Calculated values of maximum atomic spin moment and volume per atom for crystals of three elements

For 7 crystals of three elements, I calculated the maximum atomic spin moment and volume per atom with revPBE as implemented in SIESTA 5.4.2. The results are collected in the following table.

| crystal | max. spin moment of an atom (μB) | volume per atom (Å³) |
|---|---|---|
| CuSnF6 (R-3) | 0.74 | 14.625 |
| MnFeF4 (Cmmm) | 4.63 | 13.484 |
| Co9RhIr2 (P-62m) | 1.78 | 12.311 |
| TiIrO3 (R3c) | 0.56 | 11.137 |
| ZnFeO2 (C2/m) | 3.60 | 10.316 |
| CrFeO3 (R32) | 3.76 | 10.157 |
| FeNiO2 (C2/m) | 3.52 | 9.858 |

- In this table I see no clear relation between the volume per atom and the maximum atomic spin moment.
- Separating the 4 crystals that contain oxygen from the rest gives mean volumes per atom of 10.367 Å³ and 13.473 Å³, respectively.
- The smallest volume per atom in this set is that of FeNiO2 (9.858 Å³), and the largest is that of CuSnF6 (14.625 Å³).